**Crystals of space group P-1 that contain selenium: lattice parameter a and density**

For 7 crystals of space group P-1 that contain selenium, the table gives the lattice parameter a and density as calculated with PET-MAD-S 1.6+D3(BJ) in UPET 0.3.1. One column is not a calculated result: the mean atomic mass, which is fixed by the formula.

| crystal | a (Å) | density (g/cm³) | mean atomic mass (u) |
|---|---|---|---|
| H6Se4C13 | 6.314 | 2.5 | 20.79 |
| Zr3Se2S4 | 6.449 | 4.4 | 62.21 |
| ReSeS | 6.469 | 8.4 | 99.08 |
| ZrHf3Se8 | 7.503 | 6.9 | 104.87 |
| Re3Se4Cl | 6.603 | 8.5 | 113.75 |
| Hg4Se3S | 7.887 | 8.3 | 133.92 |
| Bi6Te3Se4S2 | 7.298 | 7.4 | 134.45 |

A larger lattice parameter a mostly goes with a higher mean atomic mass in this table. Compare ZrHf3Se8 with Re3Se4Cl. The lattice parameter a of ZrHf3Se8 is larger (7.503 Å against 6.603 Å), while its mean atomic mass is lower (104.87 u against 113.75 u). Looking at the lattice parameter a column, the largest value belongs to Hg4Se3S (7.887 Å) and the smallest to H6Se4C13 (6.314 Å).